# Computed layer spacing and mean nearest-neighbour distance for a set of sheets that contain selenium

The entries of the following table give the layer spacing and mean nearest-neighbour distance of 14 sheets that contain selenium, as computed with r2SCAN+D3(BJ)-ATM in the unnamed code.

\begin{tabular}{lrrr}
\hline
crystal & form & layer spacing (Å) & mean nearest-neighbour distance (Å) \\
\hline
Y2Te2Se & parallel, Te over Y & 10.429 & 2.9747 \\
Bi2Sb2Te3Se3 & 3 layers & 10.180 & 2.9118 \\
Sn4Se7S & 2 layers & 6.251 & 2.6744 \\
InSe & 2 layers & 8.520 & 2.6450 \\
Sn4Se5S3 & 3 layers & 6.191 & 2.6355 \\
HfTaSe4 & 2 layers & 6.280 & 2.6119 \\
PtTeSe & 2 layers & 5.258 & 2.5958 \\
Sn2SeS3 & 4 layers & 6.075 & 2.5929 \\
NbMoSe4 & 3 layers & 6.412 & 2.5468 \\
WMoSe4 & 3 layers & 6.599 & 2.5264 \\
TiSnSe2S2 & 4 layers & 6.063 & 2.5132 \\
Ga2TeSe & 2 layers & 8.320 & 2.4975 \\
WSeS & 2 layers & 6.545 & 2.4470 \\
MoSeS & 2 layers & 6.496 & 2.4407 \\
\hline
\end{tabular}

Within this set, the mean nearest-neighbour distance of a crystal gives little indication of its layer spacing.